We calculate the defect formation energy and gap between filled and empty levels of 7 point defects in crystals that contain nitrogen with PBEsol in Quantum ESPRESSO 7.5 and collect the values in the table below.

| crystal | crystal structure | defect | defect formation energy (eV) | gap between filled and empty levels (eV) |
|---|---|---|---|---|
| GaBN2 | P3m1 | B-on-Ga antisite, cell of 36 atoms | -1.8 | 3.4 |
| Ge2SiN4 | P2_1/m | Si-on-Ge antisite (site 2 of 2), cell of 28 atoms | -2.4 | 2.8 |
| AlGa2N3 | Cm | Al-on-Ga antisite (site 3 of 4), cell of 24 atoms | -1.8 | 2.7 |
| YScInN3 | P3m1 | Sc-on-In antisite, cell of 24 atoms | -4.2 | 0.9 |
| AlGa5N6 | Cm | N vacancy (site 6 of 6), cell of 23 atoms | 3.7 | 0.0 |
| AlGa6InN8 | P-42m | N vacancy (next to 1 Al and 3 Ga), cell of 31 atoms | 4.1 | 0.0 |
| TaNb3N4 | Pmm2 | N vacancy (next to 5 Nb and 1 Ta), cell of 31 atoms | 4.8 | 0.0 |

A higher defect formation energy tends to go with a smaller gap between filled and empty levels. The B-on-Ga antisite in GaBN2 and the Sc-on-In antisite in YScInN3 go against this tendency: the B-on-Ga antisite in GaBN2 has the higher defect formation energy (-1.8 eV against -4.2 eV), yet its gap between filled and empty levels is larger (3.4 eV against 0.9 eV). We treat the defects as neutral and take the pure elements as the source and sink of exchanged atoms.